Crystals with the fluorite structure: formation energy, minimum optical phonon frequency, lattice parameter a and maximum zone-centre phonon frequency without LO shift

Values of formation energy, minimum optical phonon frequency, lattice parameter a and maximum zone-centre phonon frequency without LO shift are given for 15 crystals with the fluorite structure. All were obtained from SevenNet-l3i5 calculations performed with SevenNet.

| crystal | formation energy (eV/atom) | min. optical phonon at Γ (cm⁻¹) | a (Å) | max. phonon at Γ, no LO shift (cm⁻¹) |
|---|---|---|---|---|
| CrH2 | 0.048 | 690.03 | 4.1072 | 1322 |
| TiH2 | -0.489 | 1074.04 | 4.4249 | 1257 |
| ZrO2 | -3.279 | 212.29 | 5.1491 | 547 |
| AlMo2 | 0.649 | -88.73 | 6.0484 | 365 |
| MnSi2 | -0.269 | 238.02 | 5.5121 | 347 |
| CaF2 | -3.971 | 216.34 | 5.5115 | 302 |
| CoSi2 | -0.494 | 286.15 | 5.3665 | 300 |
| NiSi2 | -0.361 | 262.84 | 5.4353 | 274 |
| RuSi2 | -0.315 | 115.59 | 5.6882 | 271 |
| NiCu2 | 0.376 | 169.73 | 5.4843 | 259 |
| CoMo2 | 0.580 | 86.03 | 5.7471 | 230 |
| NiW2 | 0.680 | 138.87 | 5.7718 | 228 |
| ZrS2 | -1.294 | 186.73 | 6.3023 | 227 |
| ZrSe2 | -1.081 | 115.16 | 6.6371 | 155 |
| PtW2 | 0.660 | 74.57 | 6.0727 | 131 |

The lattice parameter a tends to fall as the minimum optical phonon frequency rises across the table. ZrS2 and CoMo2 are one exception. ZrS2 has the higher minimum optical phonon frequency of the two, 186.73 cm⁻¹ compared with 86.03 cm⁻¹, while its lattice parameter a, 6.3023 Å, is larger than that of CoMo2, 5.7471 Å. The minimum optical phonon frequency is highest for TiH2, at 1074.04 cm⁻¹, and lowest for AlMo2, at -88.73 cm⁻¹. For ZrO2 212.29 cm⁻¹, ZrS2 186.73 cm⁻¹, ZrSe2 115.16 cm⁻¹, which differ only in one element taken from successive periods of the same group, the minimum optical phonon frequency decreases steadily. In the table of phonon frequencies, negative values denote imaginary frequencies. An imaginary frequency indicates that the structure is not stable in this form.